**Films that contain zinc and their calculated surface energy and mean nearest-neighbour distance**

The table lists the surface energy and mean nearest-neighbour distance of 7 films that contain zinc. All values were calculated with PET-OMAD-S in UPET.

```
crystal           crystal structure    film  surface energy (J/m²)  mean nearest-neighbour distance (Å)
ZnHgSe2(11-20)                 P3m1   4.1 Å                  0.193                                 2.42
Zn2CdHgS4(11-20)               P3m1   7.9 Å                  0.301                                 2.33
ZnS(11-20)                      R3m   5.7 Å                  0.522                                 2.26
Mg2ZnSi2(001)                  P2/c  13.3 Å                  0.830                                 2.54
Mg2Zn(101)                   I4/mmm   6.2 Å                  0.864                                 2.68
Zn3Cu(0001)                P6_3/mmc   6.4 Å                  1.044                                 2.62
TiZnPd2(110)                 P4/mmm   6.8 Å                  1.359                                 2.61
```

As a rule, a larger mean nearest-neighbour distance goes with a higher surface energy in this table. ZnHgSe2(11-20) and ZnS(11-20) go against this tendency. The mean nearest-neighbour distance of ZnHgSe2(11-20) is larger, at 2.42 Å against 2.26 Å. Yet its surface energy is lower, at 0.193 J/m² against 0.522 J/m². The tendency also fails for Mg2Zn(101) and TiZnPd2(110). Here Mg2Zn(101) has a larger mean nearest-neighbour distance (2.68 Å versus 2.61 Å). Its surface energy, however, is lower (0.864 J/m² versus 1.359 J/m²).